# Calculated work function and density of states near the Fermi level for single layers

Below are the work function and density of states near the Fermi level of 7 single layers. None of these values is measured: each was calculated with PBEsol, using the unnamed code.

| crystal | work function (eV) | DOS within 0.2 eV of the Fermi level (states/eV per atom) |
|---|---|---|
| CoNiO4 | 7.615 | 0.431 |
| FeNiO4 | 7.245 | 0.355 |
| TaO2 | 6.867 | 0.879 |
| Ta2W2MoS10 | 5.797 | 0.352 |
| W2MoSn2S10 | 5.727 | 0.216 |
| PtMoS4 | 5.208 | 0.730 |
| ReMoTe4 | 4.426 | 0.357 |

In this table there is no clear relation between the work function and the density of states near the Fermi level.